Calculated values of density, shear modulus and elastic constant C44 follow for 8 crystals that contain arsenic. Method: optB88-vdW. Program: SIESTA 5.4.2.

```
crystal             density (g/cm³)  shear modulus (GPa)  C44 (GPa)
GaBAsP (R3m)                    4.4                   68       59.3
Al3Sb2As (I-4m2)                3.9                   32       40.5
BaAgAs (P-6m2)                  6.3                   30       23.5
GaInAs2 (P-4m2)                 5.2                   29       36.4
Li2PbAsN (P4/mmm)               6.0                   26       13.8
BaLiAs (P-6m2)                  4.5                   24       17.6
InAs (zinc blende)              5.3                   24       31.4
CdAsSe3 (R-3)                   5.4                   16       11.8
```

At the top of the range in elastic constant C44 stands GaBAsP, with 59.3 GPa. At the bottom stands CdAsSe3, with 11.8 GPa. The elastic constant C44 and the shear modulus broadly rise together in this table. InAs and Li2PbAsN are an exception. The elastic constant C44 of InAs, 31.4 GPa, exceeds that of Li2PbAsN, 13.8 GPa, yet the shear modulus of InAs is lower: 24 GPa against 26 GPa.